Here are 11 crystals that contain tellurium with their elastic constant C12 and formation energy, calculated with PET-MAD-S 1.6 using UPET.

```
crystal         structure  C12 (GPa)  formation energy (eV/atom)
Ga2TeSe2           I4_1md         13                      −0.630
CsAsTe2            P4/mbm         15                      −0.362
TaNbCu6Te8          P-42m         19                      −0.349
Zn3Cd4Te6Se           R3m         29                      −0.595
Mg3Hg3Te4Se2         P3m1         32                      −0.731
HgTe          zinc blende         35                      −0.213
MgCu2PbTe4            I-4         37                      −0.370
ZnPbTe2              R-3m         39                      −0.363
MgPb2TeSe2         I4/mmm         44                      −0.793
Ta4AlTe4Se4         F-43m         47                      −0.720
Cu2AuAsTe4          P-42m         48                      −0.022
```

As far as this table goes, knowing the formation energy tells you little about the elastic constant C12. CsAsTe2 and ZnPbTe2 have nearly the same formation energy (−0.362 eV/atom and −0.363 eV/atom), but clearly different values of the elastic constant C12: 15 GPa against 39 GPa.